# Crystals with the wurtzite structure: density and volume per atom

Let us work through a set of 7 crystals with the wurtzite structure. Their density and volume per atom were calculated with the unnamed plane-wave code at the BLYP+D4 level and are listed below. The mean atomic mass listed here follows from the formula and does not depend on the calculations.

| crystal | mean atomic mass (u) | density (g/cm³) | volume per atom (Å³) |
|---|---|---|---|
| BN | 12.4 | 3.49 | 5.90 |
| MgTe | 76.0 | 3.82 | 32.98 |
| ZnS | 48.7 | 4.10 | 19.75 |
| GaP | 50.3 | 4.15 | 20.15 |
| CdS | 72.2 | 4.70 | 25.55 |
| GaAs | 72.3 | 5.25 | 22.87 |
| ZnO | 40.7 | 5.57 | 12.13 |

- Comparing the columns, crystals with a higher mean atomic mass mostly have a larger volume per atom as well.
- An exception appears with GaAs and CdS. Although GaAs has the higher mean atomic mass (72.3 u against 72.2 u), its volume per atom of 22.87 Å³ is smaller than the 25.55 Å³ of CdS.
- The volume per atom ranges from 5.90 Å³ for BN up to 32.98 Å³ for MgTe.